We calculated density and volume per atom for 15 elemental crystals with WC, using SIESTA, and put the results in the table below.

| crystal | structure | density (g/cm³) | volume per atom (Å³) |
|---|---|---|---|
| Na | hcp | 1.046 | 36.482 |
| Sb | R-3m | 6.647 | 30.416 |
| Sn | Cmce | 6.498 | 30.335 |
| Sb | Pm-3m | 6.947 | 29.102 |
| In | Cmce | 6.643 | 28.702 |
| Se | P3_221 | 5.374 | 24.402 |
| Si | diamond | 2.287 | 20.390 |
| Li | Cmcm | 0.568 | 20.296 |
| Ga | Cmce | 5.913 | 19.581 |
| Al | Fmmm | 2.441 | 18.353 |
| Au | fcc | 18.790 | 17.407 |
| Ti | bcc | 4.772 | 16.655 |
| V | bcc | 6.455 | 13.104 |
| Fe | I4/mmm | 8.925 | 10.390 |
| C | P6_3/mmc | 3.457 | 5.769 |

If you try to line up volume per atom against density here, no pattern really shows up. Density comes straight from two numbers, the mean atomic mass and the volume per atom. In u and Å³, their ratio times 1.6605 is the density in g/cm³. Of all the crystals listed, Na comes out with the largest volume per atom, 36.482 Å³, while C has the smallest, 5.769 Å³.